### Films with (110) faces that contain phosphorus compared by ionisation energy and electron affinity

This table gives calculated values of the ionisation energy and electron affinity for 15 films with (110) faces that contain phosphorus, obtained with PBE in GPAW.

```
crystal         crystal structure                    film  ionisation energy (eV)  electron affinity (eV)
BP(110)               zinc blende                  11.3 Å                   5.557                   5.308
In2BiP(110)                     –  10 Å, P at the surface                   4.715                   4.670
ZnSiP2(110)                 I-42d                  13.4 Å                   5.552                   4.655
Al2PN(110)                      –   8 Å, N at the surface                   4.957                   4.415
ZnGeP2(110)                 I-42d                   3.9 Å                   5.721                   4.394
Al3As2P(110)                    –  12 Å, P at the surface                   5.314                   4.367
AgPS3(110)                   C2/m                  22.6 Å                   5.676                   4.292
Al2AsP(110)                     –  8 Å, As at the surface                   5.458                   4.246
Ga2AsP(110)                     –   8 Å, P at the surface                   5.138                   4.056
InP(110)              zinc blende                   8.4 Å                   5.239                   4.015
AlB2P3(110)                Cmc2_1                  10.3 Å                   5.074                   3.948
AlP(110)              zinc blende                   3.9 Å                   6.056                   3.761
In2AsP(110)                 I-42d                   4.3 Å                   5.253                   3.571
SrCa2BiP(110)              P4/mmm                  12.3 Å                   3.618                   3.408
Li3PSe2S2(110)               Fmm2                   5.8 Å                   5.447                   3.179
```

Of the crystals listed, AlP(110) has the highest ionisation energy, 6.056 eV, and SrCa2BiP(110) has the lowest, 3.618 eV. Sorted by ionisation energy, the crystals show no systematic order in electron affinity. The ionisation energy hardly differs between Al2AsP(110) and Li3PSe2S2(110), 5.458 eV against 5.447 eV, whereas the electron affinity differs clearly, 4.246 eV against 3.179 eV.